# Density of states near the Fermi level and change in volume per atom of point defects in crystals that contain silver

I ran HSE12s calculations in the unnamed plane-wave code for 6 point defects in crystals that contain silver, and the table gives the resulting density of states near the Fermi level and change in volume per atom.

| crystal | crystal structure | defect | DOS within 0.4 eV of the Fermi level (states/eV per atom) | change in volume (%) |
|---|---|---|---|---|
| AgBF5 | P4/n | 10% O | 0.20 | -2.753 |
| BaMgAgGe2 | I-4m2 | Zn-doped, cell of 45 atoms | 0.25 | 0.321 |
| AgPtBi2 | P-3m1 | Sb-doped, cell of 36 atoms | 0.31 | -0.452 |
| Ag3Pt | Cu3Au type | Ni-doped, cell of 32 atoms | 0.24 | -0.657 |
| Ag | P6_3/mmc | Zn-doped, cell of 36 atoms | 0.21 | -0.526 |
| TiAg | P4/nmm | Hf-doped, cell of 32 atoms | 0.34 | 1.107 |

There was a general tendency for a higher density of states near the Fermi level to go with a larger change in volume per atom. Sb-doped AgPtBi2 and Zn-doped BaMgAgGe2 did not fit this. The density of states near the Fermi level of Sb-doped AgPtBi2 was higher (0.31 states/eV per atom against 0.25 states/eV per atom), but its change in volume per atom was smaller, -0.452 % against 0.321 %. In terms of change in volume per atom, Hf-doped TiAg was at the top with 1.107 % and AgBF5 with 10% O at the bottom with -2.753 %.